## The band gap, ionisation energy and electron affinity of films that contain chlorine

Below are 6 films that contain chlorine. For each, the band gap, ionisation energy and electron affinity were calculated. The calculations used PBE in PySCF. The geometries were not relaxed in these runs. They had been relaxed with PBEsol before.

```
crystal         crystal structure   film  band gap (eV)  ionisation energy (eV)  electron affinity (eV)
GeSnPCl(11-20)                R3m  7.8 Å            0.5                    4.56                   4.107
BaPCl(010)                     Cc  4.7 Å            1.3                    3.70                   2.406
Cd2PCl(11-20)                P3m1  4.3 Å            2.1                    5.69                   3.621
Cs2BrCl(11-20)               R-3m  5.0 Å            4.2                    5.47                   1.293
Cs2HfCl6(111)               Fm-3m  5.9 Å            4.3                    6.87                   2.552
K2BrCl(11-20)                R-3m  4.5 Å            4.3                    5.87                   1.546
```

The ionisation energy is highest for Cs2HfCl6(111) and lowest for BaPCl(010). The values are 6.87 eV and 3.70 eV. The ionisation energy tends to follow the band gap. It is mostly higher where the band gap is larger. BaPCl(010) is an exception. Its band gap is larger than that of GeSnPCl(11-20), 1.3 eV against 0.5 eV. Yet its ionisation energy is lower, 3.70 eV against 4.56 eV. Averaged over the 3 crystals that contain phosphorus, the ionisation energy is 4.65 eV. Averaged over the others, it is 6.07 eV.